Computed surface energy relative to the bulk and H2, electron affinity and minimum direct gap of selected films that contain silicon

This table collects calculated surface energy relative to the bulk and H2, electron affinity and minimum direct gap for 14 films that contain silicon. All values come from r2SCAN calculations carried out in GPAW.

| crystal | crystal structure | film | surface energy against bulk and H2 (J/m²) | electron affinity (eV) | minimum direct gap (eV) |
|---|---|---|---|---|---|
| GeSiC2(100) | P-4m2 | 11.0 Å, H-capped | −0.21 | 2.62 | 2.3 |
| SiC(11-20) | wurtzite | 4.6 Å, H-capped | −0.01 | 1.57 | 4.1 |
| Si3GeSn2(11-20) | P3m1 | 4.1 Å, H-capped | 0.11 | 2.99 | 2.2 |
| Si4GeSn(11-20) | P3m1 | 8.1 Å, H-capped | 0.13 | 3.37 | 1.4 |
| Si5Ge(100) | Imm2 | 5.8 Å, H-capped | 0.18 | 3.23 | 1.7 |
| Si2Ge(11-20) | P3m1 | 7.8 Å, H-capped | 0.20 | 3.31 | 1.5 |
| Si2Sn(100) | I-4m2 | 6.1 Å, H-capped | 0.21 | 3.54 | 1.2 |
| SiSn(010) | Imm2 | 11.1 Å, H-capped | 0.22 | 3.77 | 0.9 |
| Si3Sn(100) | P2/m | 5.7 Å, H-capped | 0.24 | 3.48 | 1.5 |
| Si2Ge3Sn(010) | Imm2 | 6.1 Å, H-capped | 0.25 | 3.13 | 1.3 |
| SiGe(11-20) | wurtzite | 11.9 Å, H-capped | 0.26 | 3.17 | 1.8 |
| SiGe2(100) | Imma | 4.0 Å, H-capped | 0.27 | 2.70 | 2.4 |
| SiGe5(100) | I-4m2 | 6.0 Å, H-capped | 0.32 | 3.02 | 1.7 |
| SiGe4(100) | C2/m | 5.7 Å, H-capped | 0.48 | 3.09 | 2.1 |

Sorting the crystals by minimum direct gap leaves the surface energy relative to the bulk and H2 without any clear pattern. The surface energy relative to the bulk and H2 is highest for SiGe4(100) and lowest for GeSiC2(100), the two values being 0.48 J/m² and −0.21 J/m².